The following 7 crystals of two elements were calculated with PBEsol in VASP. The table gives their minimum direct gap and maximum zone-centre phonon frequency without LO shift.

```
crystal,minimum direct gap (eV),"max. phonon at Γ, no LO shift (cm⁻¹)"
CO2 (Fd-3m),3.943,1376.8
ZrO2 (fluorite),3.752,565.7
AgBr (rock salt),2.578,87.4
TlF (rock salt),1.819,61.4
Ta2Se5 (Pmmn),0.850,344.8
NaP3 (R-3m),0.765,744.3
Si3P4 (P-43m),0.385,505.4
```

The data give no clear connection between minimum direct gap and maximum zone-centre phonon frequency without LO shift. Of the crystals in the table, CO2 has the highest maximum zone-centre phonon frequency without LO shift, at 1376.8 cm⁻¹, and TlF has the lowest maximum zone-centre phonon frequency without LO shift, at 61.4 cm⁻¹.